Band gap and mean nearest-neighbour distance of films that contain copper

Below are the band gap and mean nearest-neighbour distance of 14 films that contain copper. The values are results of r2SCAN+D3(BJ)-ATM calculations carried out with the unnamed code.

| crystal | crystal structure | film | band gap (eV) | mean nearest-neighbour distance (Å) |
|---|---|---|---|---|
| AlGaCu2O4(11-20) | P-3m1 | 5.9 Å | 1.32 | 1.823 |
| CuScO2(11-20) | R-3m | 4.8 Å | 2.32 | 1.867 |
| GaCuO2(10-10) | P6_3/mmc | 13.1 Å | 1.00 | 1.872 |
| ScIn2Cu3O6(010) | C2/m | 14.8 Å | 0.84 | 1.895 |
| CuBSe2(110) | I-42d | 5.6 Å | 1.01 | 2.084 |
| GaCuS2(100) | Pmn2_1 | 3.8 Å | 1.42 | 2.193 |
| Sr2ZnCu2S2O2(100) | I4/mmm | 4.0 Å | 0.39 | 2.202 |
| Cu2GeS3(010) | Cc | 17.0 Å | 0.70 | 2.229 |
| SrCu2S2(100) | I4/mmm | 11.2 Å | 0.57 | 2.396 |
| AlCu8(100) | I4/mmm | 7.6 Å | 0.00 | 2.470 |
| ThCu2Si2(100) | I4/mmm | 8.2 Å | 0.00 | 2.487 |
| CuPd3Sn4(10-10) | P-3m1 | 3.6 Å | 0.00 | 2.564 |
| Al2Cu(010) | Cmcm | 17.5 Å | 0.00 | 2.630 |
| Cu2Ag3(101) | P4/nmm | 11.2 Å | 0.00 | 2.632 |

There is a tendency for the mean nearest-neighbour distance to be smaller in crystals whose band gap is larger. One exception is GaCuS2(100). Its band gap is larger than that of GaCuO2(10-10) (1.42 eV against 1.00 eV), but its mean nearest-neighbour distance, 2.193 Å, is larger than that of GaCuO2(10-10), 1.872 Å. Of the crystals in the table, 5 contain oxygen. Their mean band gap is 1.17 eV, while that of the others is 0.41 eV.